We report the density and band gap of 9 crystals that contain barium. Every value results from a calculation with PBE+D3(BJ) in the unnamed code.

```
crystal             density (g/cm³)  band gap (eV)
BaZrTe6 (Amm2)                6.811           0.00
BaSe2 (I4/mmm)                5.118           0.98
Ba2ScNbO6 (Fm-3m)             6.053           2.78
Ba2NbAlO6 (Fm-3m)             6.424           3.07
Ba2LaNbO6 (C2/m)              6.213           3.17
Ba2ZrHfO6 (P4/mmm)            7.211           3.41
BaSrZrHfO6 (Pmmm)             6.783           3.47
BaO (P4/nmm)                  6.244           3.50
BaSnF4 (P4/nmm)               5.232           3.56
```

The table spans band gap values between 0.00 eV, for BaZrTe6, and 3.56 eV, for BaSnF4. The entries do not reveal a consistent dependence of the band gap on the density. The 6 crystals that contain oxygen have a mean band gap of 3.23 eV, and the remaining ones a mean band gap of 1.51 eV.

PBE+D3(BJ) usually underestimates band gaps relative to measurement. Calculations of this kind leave open whether each of these crystals can be synthesised. Some of them exist only as computed structures.